Table of electron affinity, minimum direct gap and ionisation energy for films that contain zinc

The table lists 15 films that contain zinc. For each, it gives the electron affinity, minimum direct gap and ionisation energy. All values were calculated with PBEsol in SIESTA. Before these calculations, the structures were relaxed. The method for that step was r2SCAN.

\begin{tabular}{lrrrrr}
\hline
crystal & crystal structure & film & electron affinity (eV) & minimum direct gap (eV) & ionisation energy (eV) \\
\hline
Mg5ZnO6(100) & C2/m & 12.7 Å & 1.5 & 3.663 & 4.94 \\
BaZnF4(010) & Cmc2\_1 & 7.3 Å & 2.3 & 4.916 & 7.24 \\
Na2HfZnO4(010) & C2/m & 6.3 Å & 2.4 & 2.705 & 4.87 \\
ZnS(11-20) & wurtzite & 3.8 Å & 2.8 & 3.689 & 6.44 \\
MgZnO2(001) & I4\_1/amd & 4.3 Å & 2.9 & 2.847 & 4.45 \\
Zn5TeSeS3(010) & Imm2 & 3.9 Å & 3.0 & 2.230 & 5.24 \\
MgZn4SeS4(11-20) & R3m & 7.7 Å & 3.2 & 2.735 & 5.89 \\
ZnSb(001) & Pbca & 4.0 Å & 3.3 & 1.358 & 4.38 \\
MgZn4O5(110) & I4/mmm & 4.3 Å & 3.4 & 1.873 & 4.78 \\
ZnHg2Te3(010) & Imm2 & 6.7 Å & 3.6 & 1.407 & 4.98 \\
Zn4HgTe5(11-20) & R3m & 8.7 Å & 3.6 & 1.653 & 5.24 \\
ZnSe(11-20) & wurtzite & 8.1 Å & 3.6 & 2.421 & 6.01 \\
Mg4ZnO5(100) & C2/m & 12.9 Å & 3.8 & 0.239 & 4.04 \\
Zn2CdHg2Te5(010) & Imm2 & 8.9 Å & 3.8 & 1.222 & 5.05 \\
LuZnCuAs2(11-20) & P3m1 & 6.0 Å & 3.9 & 0.424 & 4.16 \\
\hline
\end{tabular}

The top value of the minimum direct gap belongs to BaZnF4(010): 4.916 eV. The bottom value belongs to Mg4ZnO5(100): 0.239 eV. The minimum direct gap tends to go against the electron affinity. Crystals whose electron affinity is larger mostly have a minimum direct gap that is smaller. ZnSe(11-20) and ZnSb(001) break this trend. ZnSe(11-20) has the larger electron affinity of the two, 3.6 eV against 3.3 eV. Yet its minimum direct gap is larger: 2.421 eV against 1.358 eV.